## Elastic constant C11, minimum direct gap and bulk modulus: results for crystals that contain copper

For 10 crystals that contain copper, elastic constant C11, minimum direct gap and bulk modulus were calculated with LDA using SIESTA 5.4.2. The results are listed below.

```
crystal,C11 (GPa),minimum direct gap (eV),bulk modulus (GPa)
Al2CuAsSe2 (I-4m2),132.32,0.8,78.26
Al2CuAsTe2 (I-4m2),115.83,0.9,67.89
CuBr (zinc blende),68.39,0.9,61.13
Al2CuAsS2 (I-4m2),152.82,1.0,87.82
Li2CuSb (F-43m),93.89,1.2,66.76
LiCu3O2 (R-3m),124.53,1.3,115.53
CuAgI2 (P3m1),55.46,1.3,46.32
CuTeCN (P6_3mc),53.87,1.5,47.12
GaCuO2 (P6_3/mmc),248.24,1.8,173.12
MgCu2SiS4 (I-42m),117.95,1.9,88.91
```

Elastic constant C11 generally follows bulk modulus: crystals whose bulk modulus is higher mostly have a higher elastic constant C11. An exception: LiCu3O2 has a bulk modulus of 115.53 GPa against 87.82 GPa for Al2CuAsS2, so the higher value, but an elastic constant C11 of 124.53 GPa against 152.82 GPa, which is lower. Elastic constant C11 is highest for GaCuO2 (248.24 GPa) and lowest for CuTeCN (53.87 GPa).